# Table of density and volume per atom: crystals of two elements

This table covers 14 crystals of two elements. Their density and volume per atom come from RPBE+D3(BJ) calculations run in the unnamed plane-wave code. Unlike the other columns, the mean atomic mass follows directly from the formula.

```json
[
  {"crystal": "CdS", "structure": "zinc blende", "mean atomic mass (u)": 72, "density (g/cm³)": 5.1, "volume per atom (Å³)": 23.33},
  {"crystal": "ZrB2", "structure": "P6/mmm", "mean atomic mass (u)": 38, "density (g/cm³)": 6.9, "volume per atom (Å³)": 9.05},
  {"crystal": "MnO2", "structure": "P-3m1", "mean atomic mass (u)": 29, "density (g/cm³)": 4.4, "volume per atom (Å³)": 10.84},
  {"crystal": "CaO", "structure": "rock salt", "mean atomic mass (u)": 28, "density (g/cm³)": 3.9, "volume per atom (Å³)": 12.00},
  {"crystal": "TiC", "structure": "rock salt", "mean atomic mass (u)": 30, "density (g/cm³)": 5.6, "volume per atom (Å³)": 8.88},
  {"crystal": "CdSe", "structure": "zinc blende", "mean atomic mass (u)": 96, "density (g/cm³)": 6.1, "volume per atom (Å³)": 26.26},
  {"crystal": "CdTe", "structure": "zinc blende", "mean atomic mass (u)": 120, "density (g/cm³)": 6.4, "volume per atom (Å³)": 30.97},
  {"crystal": "TaRu", "structure": "P4/mmm", "mean atomic mass (u)": 141, "density (g/cm³)": 16.9, "volume per atom (Å³)": 13.86},
  {"crystal": "AlNi3", "structure": "Cu3Au type", "mean atomic mass (u)": 51, "density (g/cm³)": 8.5, "volume per atom (Å³)": 9.86},
  {"crystal": "WC", "structure": "WC type", "mean atomic mass (u)": 98, "density (g/cm³)": 17.0, "volume per atom (Å³)": 9.58},
  {"crystal": "MoP", "structure": "WC type", "mean atomic mass (u)": 63, "density (g/cm³)": 8.5, "volume per atom (Å³)": 12.45},
  {"crystal": "InP", "structure": "zinc blende", "mean atomic mass (u)": 73, "density (g/cm³)": 5.2, "volume per atom (Å³)": 23.30},
  {"crystal": "LiF", "structure": "CsCl type", "mean atomic mass (u)": 13, "density (g/cm³)": 3.0, "volume per atom (Å³)": 7.21},
  {"crystal": "GaAs", "structure": "zinc blende", "mean atomic mass (u)": 72, "density (g/cm³)": 5.8, "volume per atom (Å³)": 20.75}
]
```

The mean atomic mass and the density mostly rise together across the table. InP and ZrB2 run against this tendency: InP has the higher mean atomic mass (73 u against 38 u), yet its density is lower, 5.2 g/cm³ against 6.9 g/cm³. Heavier atoms would raise the density of InP, but they take up more room: 23.30 Å³ per atom for InP, 9.05 Å³ for ZrB2. As density is mean atomic mass over volume per atom, the volume wins and InP is less dense. In the series CdS 5.1 g/cm³, CdSe 6.1 g/cm³, CdTe 6.4 g/cm³, one element moves down a group, and the density rises at each step. WC has the highest density, 17.0 g/cm³, while LiF has the lowest, 3.0 g/cm³.